# Tungsten-doped crystals compared by density of states near the Fermi level, distance to the site's neighbours, change in volume per atom and substitution energy

For 13 tungsten-doped crystals, the table gives the density of states near the Fermi level, distance to the site's neighbours, change in volume per atom and substitution energy as calculated with r2SCAN in VASP 6.6.1.

| crystal | crystal structure | defect | DOS within 0.4 eV of the Fermi level (states/eV per atom) | mean distance to neighbours (Å) | change in volume (%) | substitution energy (eV) |
|---|---|---|---|---|---|---|
| ZrHfV4 | F-43m | W-doped, cell of 24 atoms | 1.76 | 2.99 | -1.592 | -0.243 |
| LiMoC2 | R-3m | W-doped, cell of 28 atoms | 0.34 | 2.10 | 0.127 | -0.193 |
| TaCo3 | Cu3Au type | W-doped, cell of 32 atoms | 0.80 | 2.52 | -0.462 | 0.739 |
| Ta2NbP3 | Amm2 | W-doped, cell of 30 atoms | 0.18 | 2.50 | -0.695 | 0.966 |
| Zr2NbC2N | P-3m1 | W-doped, cell of 24 atoms | 0.25 | 2.25 | -0.854 | 1.559 |
| NbCrN | P4/nmm | W-doped, cell of 24 atoms | 0.38 | 2.16 | -0.596 | 1.984 |
| TiB2 | P6/mmm | W-doped, cell of 24 atoms | 0.20 | 2.39 | -0.134 | 2.402 |
| Lu8Te | P-62m | W-doped, cell of 27 atoms | 0.86 | 3.43 | -2.616 | 2.462 |
| Ta2NbN3 | P-6 | W-doped, cell of 36 atoms | 0.16 | 2.15 | -0.317 | 2.740 |
| Au | fcc | W-doped, cell of 27 atoms | 0.46 | 2.87 | -0.215 | 2.772 |
| Hf2CN | R-3m | W-doped, cell of 28 atoms | 0.19 | 2.28 | -1.023 | 3.132 |
| ZrCo2Si2 | I4/mmm | W-doped, cell of 25 atoms | 0.51 | 2.93 | -1.931 | 3.474 |
| Zr2Hf2CN3 | R-3m | W-doped, cell of 32 atoms | 0.25 | 2.29 | -1.031 | 3.978 |

Of all crystals listed, W-doped ZrHfV4 shows the highest density of states near the Fermi level, at 1.76 states/eV per atom, while W-doped Ta2NbN3 shows the lowest, at 0.16 states/eV per atom. In most cases, the crystal with the larger distance to the site's neighbours also has the higher density of states near the Fermi level. Compared with W-doped LiMoC2, W-doped Ta2NbP3 has a larger distance to the site's neighbours (2.50 Å against 2.10 Å) but a lower density of states near the Fermi level (0.18 states/eV per atom against 0.34 states/eV per atom), contrary to the trend. The 5 crystals that contain nitrogen have a mean density of states near the Fermi level of 0.25 states/eV per atom, and the others one of 0.64 states/eV per atom.

We consider neutral defects only, and the energies assume atoms exchanged with the pure elements.